This page collects the calculated maximum shift of a host atom and outward shift of the neighbours of 8 point defects in crystals that contain indium, obtained with PBE in CP2K.

| crystal | crystal structure | defect | max. shift of a host atom (Å) | mean outward shift of neighbours (Å) |
|---|---|---|---|---|
| GaInN2 | P3m1 | In-on-Ga antisite, cell of 36 atoms | 0.162 | 0.16 |
| Al2GaInSb4 | P3m1 | In-on-Ga antisite, cell of 32 atoms | 0.175 | 0.11 |
| In2AsP | P-4m2 | In-on-As antisite, cell of 32 atoms | 0.139 | 0.11 |
| AlGaInP3 | P3m1 | Ga-on-P antisite (next to 1 Al and 3 Ga), cell of 24 atoms | 0.134 | 0.10 |
| In3AsP2 | P3m1 | As vacancy, cell of 23 atoms | 0.320 | -0.14 |
| In4Sb3P | Pmm2 | Sb vacancy (site 1 of 2), cell of 31 atoms | 0.891 | -0.17 |
| ScInPN | R3m | P vacancy, cell of 27 atoms | 0.397 | -0.21 |
| AlGaInSb3 | P3m1 | Sb vacancy (next to 3 Al and 1 Ga), cell of 23 atoms | 1.170 | -0.25 |

Where the outward shift of the neighbours is larger, the maximum shift of a host atom is usually smaller. The In-on-Ga antisite in GaInN2 and the Ga-on-P antisite in AlGaInP3 are an exception. With 0.16 Å against 0.10 Å, the In-on-Ga antisite in GaInN2 has the larger outward shift of the neighbours, yet its maximum shift of a host atom of 0.162 Å is larger than the 0.134 Å of the Ga-on-P antisite in AlGaInP3. The maximum shift of a host atom ranges from 0.134 Å for the Ga-on-P antisite in AlGaInP3 to 1.170 Å for the Sb vacancy in AlGaInSb3.